Notes on mean nearest-neighbour distance and formation energy in crystals of four elements

Calculated mean nearest-neighbour distance and formation energy for 9 crystals of four elements (PBE, GPAW). Mean atomic mass comes straight from the formula, not from the calculations.

```
crystal      structure  mean nearest-neighbour distance (Å)  mean atomic mass (u)  formation energy (eV/atom)
Cs2Cd3As2Se     P6/mmm                                 3.13                   104                      0.0274
In2AgAuSn2       P-6m2                                 3.03                   129                      0.0138
AlTlCO          P6_3mc                                 2.02                    65                     -0.1477
CoNiMo2Si8        P2/m                                 2.34                    45                     -0.1982
ZnPb2Te2Se        I4mm                                 2.85                   136                     -0.3171
Sr2OsGeO6        Fm-3m                                 2.09                    53                     -1.8660
NaTi2BiO6         P4mm                                 1.96                    42                     -2.4067
Hf2SiGeO8         Immm                                 1.89                    49                     -2.6339
LaYAl2O6           R32                                 2.01                    38                     -3.2431
```

The largest mean nearest-neighbour distance in the table is that of Cs2Cd3As2Se (3.13 Å), the smallest that of Hf2SiGeO8 (1.89 Å). Where the formation energy is higher, the mean nearest-neighbour distance tends to be larger as well. The trend fails for AlTlCO and ZnPb2Te2Se. Although the formation energy of AlTlCO is higher (-0.1477 eV/atom, against -0.3171 eV/atom), its mean nearest-neighbour distance is smaller, at 2.02 Å against 2.85 Å.